## Data for crystals of four elements: Debye temperature, density and minimum optical phonon frequency

This table holds calculated Debye temperature, density and minimum optical phonon frequency for 11 crystals of four elements. I ran the calculations in UPET 0.3.1 at the PET-MAD-S 1.6 level.

| crystal | structure | elastic Debye temperature (K) | density (g/cm³) | min. optical phonon at Γ (cm⁻¹) |
|---|---|---|---|---|
| Sr2Ca2SiGe | Pmn2_1 | 296 | 3.25 | 76 |
| K2SnPbH6 | P4/mmm | 242 | 3.94 | −1006 |
| Be4CdSe4S | Imm2 | 389 | 4.43 | 66 |
| B4SbAsP2 | Pmm2 | 710 | 4.61 | 135 |
| InCd2AgS4 | Pmn2_1 | 194 | 4.78 | 29 |
| ZnCdPF | P-6m2 | 301 | 5.11 | 56 |
| ScAl3In4N8 | Cm | 514 | 5.44 | 78 |
| AlGa2BiAs2 | I-4m2 | 281 | 5.66 | 61 |
| VInPb2O6 | Amm2 | 251 | 7.85 | 50 |
| HfTiSiC | Pmc2_1 | 519 | 8.46 | 129 |
| Re3WTe4S4 | R3m | 238 | 8.88 | 95 |

As a rule, the minimum optical phonon frequency and the Debye temperature rise together in this table, though not in every case. I note Re3WTe4S4 and ZnCdPF as one departure from the rule. The minimum optical phonon frequency of Re3WTe4S4 (95 cm⁻¹) is higher than that of ZnCdPF (56 cm⁻¹), and still its Debye temperature, 238 K, is lower than 301 K. Where the table gives a phonon frequency below zero, the frequency is in fact imaginary. I take this to mean that the structure is not stable in this form. These results say nothing about whether each crystal can be made. Some of the crystals have so far been described only on paper.